## Crystals of two elements compared by Poisson's ratio and elastic constant C11

Here are 20 crystals of two elements, each with its Poisson's ratio and elastic constant C11. None of these numbers is measured. They come from r2SCAN calculations that I ran in the unnamed code.

| crystal | Poisson's ratio | C11 (GPa) |
|---|---|---|
| CdS (rock salt) | 0.297 | 137.0 |
| ZrRu (CsCl type) | 0.301 | 362.1 |
| WSn2 (P6_422) | 0.275 | 246.7 |
| LaMg2 (cubic Laves) | 0.257 | 61.2 |
| TiMo3 (Pm-3n) | 0.356 | 420.1 |
| AlRh (NiAs type) | 0.328 | 280.5 |
| TcO3 (ReO3 type) | 0.271 | 596.0 |
| Nb3Si (Pm-3n) | 0.316 | 312.8 |
| VRh3 (Cu3Au type) | 0.245 | 444.9 |
| GeTe (rock salt) | 0.163 | 159.9 |
| ZnS (P6_3mc) | 0.303 | 129.3 |
| ZrN (NiAs type) | 0.253 | 501.5 |
| Ge11Pb (P3m1) | 0.221 | 127.7 |
| AuSn3 (Cu3Au type) | 0.469 | 65.6 |
| Al6Ru (R-3) | 0.253 | 235.1 |
| RhPb (NiAs type) | 0.352 | 151.2 |
| Si3Sn (P3m1) | 0.222 | 152.9 |
| Nb3Sb (Pm-3n) | 0.294 | 325.3 |
| SrO2 (I4/mmm) | 0.262 | 178.3 |
| ThNi2 (cubic Laves) | 0.357 | 187.5 |

If I sort the table by elastic constant C11, TcO3 comes out on top at 596.0 GPa and LaMg2 at the bottom at 61.2 GPa. I looked for a link between the Poisson's ratio and the elastic constant C11 in these crystals and did not find a clear one. With a Poisson's ratio of 0.297 for CdS and 0.301 for ZrRu, the two are nearly alike in that respect. Their elastic constants C11, 137.0 GPa and 362.1 GPa, are not.